For each of 7 point defects in crystals that contain phosphorus, the table shows the outward shift of the neighbours, maximum shift of a host atom and defect formation energy. These are calculated values (PBEsol, VASP).

```
crystal	crystal structure	defect	mean outward shift of neighbours (Å)	max. shift of a host atom (Å)	defect formation energy (eV)
AlGa3As3P	Pm	Al vacancy, cell of 31 atoms	-0.23	0.280	3.9
AlGa7P8	P3m1	Al-on-P antisite (site 1 of 8), cell of 48 atoms	0.10	0.144	3.0
Ga3AsP2	Cm	P vacancy (site 1 of 4), cell of 23 atoms	-0.16	0.601	2.8
GaP	wurtzite	P vacancy, cell of 35 atoms	-0.18	0.320	2.6
GaIn2P3	Imm2	Ga-on-P antisite (next to 2 Ga and 2 In), cell of 30 atoms	0.06	0.125	2.2
Zn2PBr	R3m	P-on-Br antisite, cell of 28 atoms	-0.43	0.630	1.1
AlGa2In3P6	P3m1	Al-on-In antisite (site 3 of 3), cell of 36 atoms	-0.13	0.151	-0.8
```

By maximum shift of a host atom, the P-on-Br antisite in Zn2PBr comes out on top with 0.630 Å and the Ga-on-P antisite in GaIn2P3 at the bottom with 0.125 Å. Crystals with a larger outward shift of the neighbours tend to have a smaller maximum shift of a host atom. The P vacancy in Ga3AsP2 and the Al vacancy in AlGa3As3P are an exception. The P vacancy in Ga3AsP2 has a larger outward shift of the neighbours than the Al vacancy in AlGa3As3P (-0.16 Å and -0.23 Å), but a larger maximum shift of a host atom (0.601 Å and 0.280 Å). Averaged over the 3 crystals that contain aluminium, the maximum shift of a host atom is 0.192 Å. For the others it is 0.419 Å. The defects are neutral. Their energies are for atoms exchanged with the pure elements.